**Formation energy and lattice thermal conductivity at 300 K for a set of crystals that contain indium**

This table contains 6 crystals that contain indium and their formation energy and lattice thermal conductivity at 300 K, each calculated with PBEsol in VASP.

```
crystal     structure  formation energy (eV/atom)  lattice thermal conductivity at 300 K (W/(m K))
Al2GaInN4        P3m1                      -0.843                                             83.0
Ga2InBi2As      I-4m2                       0.009                                              2.5
InCuSe2         I-42d                      -0.410                                              7.7
InAsS4            I-4                      -0.204                                              1.5
In2CdSe4          I-4                      -0.535                                              3.4
GaInN2          I-42d                      -0.300                                             58.5
```

Across the table, the formation energy generally falls as the lattice thermal conductivity at 300 K rises. The tendency does not hold for GaInN2 and In2CdSe4. The lattice thermal conductivity at 300 K of GaInN2 is higher, 58.5 W/(m K) against 3.4 W/(m K), but its formation energy, -0.300 eV/atom, is higher than that of In2CdSe4, -0.535 eV/atom. Ga2InBi2As shows the highest formation energy, 0.009 eV/atom, while Al2GaInN4 shows the lowest formation energy, -0.843 eV/atom.